The table below lists the density and volume per atom of 16 crystals that contain magnesium, which we calculate with PET-MAD-S 1.6+D3(BJ) in UPET 0.3.1. The mean atomic mass is given by the formula and is not a calculated result.

```
crystal             mean atomic mass (u)  density (g/cm³)  volume per atom (Å³)
MgO (Pm-3n)                           20            2.338                14.311
CaMg3F8 (Immm)                        22            3.080                11.904
Mg3ZnO4 (Pm-3m)                       25            4.539                 9.251
MgZnO2 (R3m)                          30            4.325                11.681
MgZnO2 (P4/mmm)                       30            5.378                 9.394
MgZnSiGeN4 (P1)                       31            4.706                10.868
Mg3Zn5O8 (Cm)                         33            4.695                11.668
MgMoN2 (P6_3/mmc)                     37            6.484                 9.493
MgGaInO4 (R3m)                        39            5.631                11.493
MgZn5S6 (Cm)                          45            3.800                19.794
Mg3Sb2 (P-3m1)                        63            4.121                25.500
CaMgZn2Sn2Se8 (C2)                    76            4.523                27.911
Mg2Ag4Ge2Te7S (P1)                    97            5.377                29.929
MgZn2CdTe4 (Pm)                       97            5.258                30.708
MgZnI4 (P2/m)                        100            5.074                32.580
MgHg2Te2S (Imm2)                     119            6.449                30.588
```

Where the volume per atom is larger, the mean atomic mass is mostly higher too. An exception is MgO: its volume per atom of 14.311 Å³ is larger than that of MgMoN2 (9.493 Å³), while its mean atomic mass of 20 u is lower than that of MgMoN2 (37 u). Of the crystals in the table, 3 contain tellurium. Their mean volume per atom is 30.408 Å³, that of the others 15.834 Å³.